## Table of bulk modulus, Young's modulus and volume per atom for crystals of space group C2/c

Unnamed-code calculations with PBEsol supplied the bulk modulus, Young's modulus and volume per atom of the 11 crystals of space group C2/c tabulated below.

```
crystal    bulk modulus (GPa)  Young's modulus (GPa)  volume per atom (Å³)
Al2SiO5                   240                  362.1                   8.5
Fe5B2                     229                  289.8                   9.2
Co5B2                     273                  265.6                   8.9
Sc2GeO5                   149                  166.5                  12.6
LaNbO4                    127                  140.8                  13.6
SrCoGe2O6                 108                  113.7                  12.4
NaMgBO3                   100                   90.8                  10.0
LaNbS4                     73                   72.8                  22.6
NaLiNb2O6                  80                   69.5                  13.1
MgTeH2O5                   41                   60.6                  11.8
LaNbSe4                    61                   57.8                  25.7
```

The volume per atom ranges from 8.5 Å³ for Al2SiO5 to 25.7 Å³ for LaNbSe4. A higher Young's modulus goes, on the whole, with a smaller volume per atom. Against the trend, LaNbO4 combines a higher Young's modulus than MgTeH2O5 (140.8 GPa versus 60.6 GPa) with a larger volume per atom (13.6 Å³ versus 11.8 Å³). With each step down the group, the volume per atom increases: LaNbO4 13.6 Å³, LaNbS4 22.6 Å³, LaNbSe4 25.7 Å³. A mean volume per atom of 20.6 Å³ holds for the 3 crystals that contain lanthanum. For the remaining crystals it is 10.8 Å³.